## Effective hole mass, band gap and volume per atom for a set of crystals that contain bismuth

For 10 crystals that contain bismuth, the effective hole mass, band gap and volume per atom were calculated with PBE in VASP 6.6.1 and collected in the table below.

<table>
<tr><th>crystal</th><th>hole mass (mₑ)</th><th>band gap (eV)</th><th>volume per atom (Å³)</th></tr>
<tr><td>Li3Bi (P6_3/mmc)</td><td>0.23</td><td>0.4</td><td>21.1</td></tr>
<tr><td>Bi2Sb2Te5Se (Pm)</td><td>0.26</td><td>0.5</td><td>34.7</td></tr>
<tr><td>ScBiTeO2 (I4mm)</td><td>0.31</td><td>0.6</td><td>18.7</td></tr>
<tr><td>Y2Mg3Bi4 (P-43m)</td><td>0.32</td><td>0.8</td><td>37.8</td></tr>
<tr><td>TaBiSe4 (I4_1/a)</td><td>0.51</td><td>0.5</td><td>28.3</td></tr>
<tr><td>Lu2YBi3O9 (P31m)</td><td>0.56</td><td>2.1</td><td>14.5</td></tr>
<tr><td>TaSn2BiO6 (R-3)</td><td>0.56</td><td>2.0</td><td>15.3</td></tr>
<tr><td>AlBiO3 (R32)</td><td>0.95</td><td>1.3</td><td>12.5</td></tr>
<tr><td>ZnCdBi4S8 (I-4)</td><td>1.35</td><td>1.2</td><td>26.8</td></tr>
<tr><td>Na2NbBiO6 (R3)</td><td>4.31</td><td>0.9</td><td>13.1</td></tr>
</table>

A larger band gap tended to go with a larger effective hole mass in this table. Lu2YBi3O9 and Na2NbBiO6 did not fit this. The band gap of Lu2YBi3O9 was larger (2.1 eV against 0.9 eV), but its effective hole mass, 0.56 mₑ, was smaller than the 4.31 mₑ of Na2NbBiO6. Na2NbBiO6 came out with the largest effective hole mass (4.31 mₑ), while Li3Bi had the smallest (0.23 mₑ).